Formation energy, density, mean nearest-neighbour distance and band gap of crystals of space group C2 that contain tin

For this exercise we computed the formation energy, density, mean nearest-neighbour distance and band gap of 17 crystals of space group C2 that contain tin with PBE, using the unnamed plane-wave code, and collected the results in the following table.

| crystal | formation energy (eV/atom) | density (g/cm³) | mean nearest-neighbour distance (Å) | band gap (eV) |
|---|---|---|---|---|
| Au9HgSn2 | -0.03 | 15.813 | 2.915 | 0.000 |
| CuAuSn4Bi4 | 0.02 | 9.339 | 2.889 | 0.000 |
| SiGe3Sn6Pb2 | 0.12 | 5.785 | 2.716 | 0.000 |
| Si2Ge3Sn6Pb | 0.11 | 5.361 | 2.674 | 0.000 |
| Hg4GeSnSe8 | -0.25 | 6.610 | 2.562 | 0.323 |
| SrAg4SnO4 | -0.89 | 6.373 | 2.138 | 1.638 |
| Sn3Se2O4 | -0.90 | 4.134 | 2.096 | 0.730 |
| GeSn3F8 | -2.22 | 4.087 | 2.061 | 3.442 |
| ZrHf2Ti4SnO16 | -2.96 | 6.407 | 1.902 | 2.808 |
| Ge2SnO6 | -1.50 | 4.237 | 1.789 | 2.539 |
| CdSi2SnO7 | -2.14 | 4.882 | 1.731 | 2.638 |
| MgSi2SnO7 | -2.45 | 4.043 | 1.716 | 3.347 |
| ZnSi2SnO7 | -2.17 | 4.547 | 1.712 | 2.962 |
| Si2GeSnO8 | -2.10 | 3.195 | 1.674 | 3.339 |
| HfSi4Ge2SnO16 | -2.33 | 3.310 | 1.672 | 3.739 |
| Si2SnO6 | -2.28 | 3.362 | 1.668 | 3.266 |
| Si2SnCO8 | -1.88 | 3.418 | 1.564 | 2.959 |

As a rule, though not without exceptions, the crystals whose formation energy is higher are those whose band gap is smaller. You can see an exception in GeSn3F8 and ZrHf2Ti4SnO16: GeSn3F8 has the higher formation energy of the two, -2.22 eV/atom compared with -2.96 eV/atom, and still its band gap (3.442 eV) is larger than that of ZrHf2Ti4SnO16 (2.808 eV). Grouping the crystals gives the following means for the band gap: 2.724 eV for the 11 that contain oxygen, and 0.628 eV for the remainder.